Values: minimum direct gap and formation energy of 11 crystals that contain oxygen, obtained from PBE calculations run in CP2K 2026.2. Mean atomic mass comes from the formula, not from the calculations.

| crystal | structure | minimum direct gap (eV) | formation energy (eV/atom) | mean atomic mass (u) |
|---|---|---|---|---|
| TaBrO2 | P4/mmm | 2.0 | −2.22 | 73.2 |
| GaInCdO4 | Imma | 1.0 | −1.50 | 51.6 |
| CaZrSeO2 | Amm2 | 2.5 | −2.50 | 48.5 |
| HfSiSnO6 | P2 | 3.5 | −2.37 | 46.8 |
| Zr2SiGeO8 | I-4m2 | 4.7 | −2.83 | 34.3 |
| YVO4 | I4_1/amd | 2.8 | −3.03 | 34.0 |
| Li2NbSbO6 | R-3 | 2.9 | −1.97 | 32.5 |
| MgGeO2 | C2/m | 2.6 | −1.62 | 32.2 |
| SiGeO4 | Pnc2 | 2.8 | −1.96 | 27.5 |
| ZrSi3O8 | Fmm2 | 4.8 | −2.92 | 25.3 |
| RbPH2O4 | P2_1/c | 5.2 | −1.81 | 22.8 |

Broadly, minimum direct gap and mean atomic mass run opposite, so a larger minimum direct gap usually means a lower mean atomic mass. HfSiSnO6 goes against this: its minimum direct gap is larger than that of MgGeO2 (3.5 eV against 2.6 eV), yet its mean atomic mass is higher (46.8 u against 32.2 u). For the 4 crystals that contain silicon, the minimum direct gap averages 4.0 eV. For the others it averages 2.7 eV.